**Calculated mean nearest-neighbour distance and surface energy of films with (11-20) faces**

Below are 14 films with (11-20) faces with their mean nearest-neighbour distance and surface energy, as calculated using the chgnet package with CHGNet 0.3.0.

```
crystal            crystal structure    film  mean nearest-neighbour distance (Å)  surface energy (J/m²)
GaAuTeS(11-20)                   R3m   6.4 Å                                2.400                  -0.07
CuCl(11-20)                 wurtzite   3.8 Å                                2.205                   0.00
Ni2SeS(11-20)                  P-6m2   3.6 Å                                2.237                   0.02
ZnHgTeSe(11-20)                  R3m   6.6 Å                                2.566                   0.08
NaBiS2(11-20)                   R-3m   8.1 Å                                2.681                   0.14
In2SbAs(11-20)                  P3m1   4.4 Å                                2.655                   0.15
GaInSbAs(11-20)                 P3m1   4.4 Å                                2.528                   0.19
Al2InSb3(11-20)                 P3m1   9.0 Å                                2.669                   0.25
Ca2Zn2SeS3(11-20)               P3m1  10.4 Å                                2.465                   0.27
MgAlGaO4(11-20)                  R3m   7.9 Å                                1.902                   0.74
LiCoO2(11-20)                   R-3m   4.3 Å                                1.880                   0.78
AuPd(11-20)                     R-3m   8.6 Å                                2.768                   0.81
InAlN2(11-20)                    R3m   8.2 Å                                1.932                   0.83
ZrTiN2(11-20)                   R-3m   6.2 Å                                2.051                   1.26
```

Across these crystals, mean nearest-neighbour distance shows no clear dependence on surface energy. The largest mean nearest-neighbour distance in the table belongs to AuPd(11-20) (2.768 Å), the smallest to LiCoO2(11-20) (1.880 Å).